Density, minimum direct gap and lattice parameter a of crystals of space group P4/mmm that contain fluorine

We start from a table of 7 crystals of space group P4/mmm that contain fluorine. The columns give the density, minimum direct gap and lattice parameter a, which were obtained from AM05 calculations run in VASP 6.6.1. The mean atomic mass is not a result of the calculations. It follows directly from the chemical formula.

| crystal | density (g/cm³) | mean atomic mass (u) | minimum direct gap (eV) | a (Å) |
|---|---|---|---|---|
| Li2ClF | 2.182 | 17.08 | 6.583 | 3.349 |
| Na2ClF | 2.250 | 25.11 | 5.223 | 3.751 |
| Ag2ClF | 6.339 | 67.55 | 2.249 | 3.756 |
| ScH2F | 1.802 | 16.49 | 2.062 | 3.891 |
| K2NaBiF6 | 3.650 | 42.42 | 3.371 | 4.517 |
| Rb2NaBiF6 | 4.317 | 51.69 | 3.343 | 4.546 |
| Cs2NaBiF6 | 4.864 | 61.18 | 3.322 | 4.581 |

Of all the crystals listed, Ag2ClF has the highest density, 6.339 g/cm³, while ScH2F has the lowest, 1.802 g/cm³. Here the order by density and the order by mean atomic mass are identical, row for row.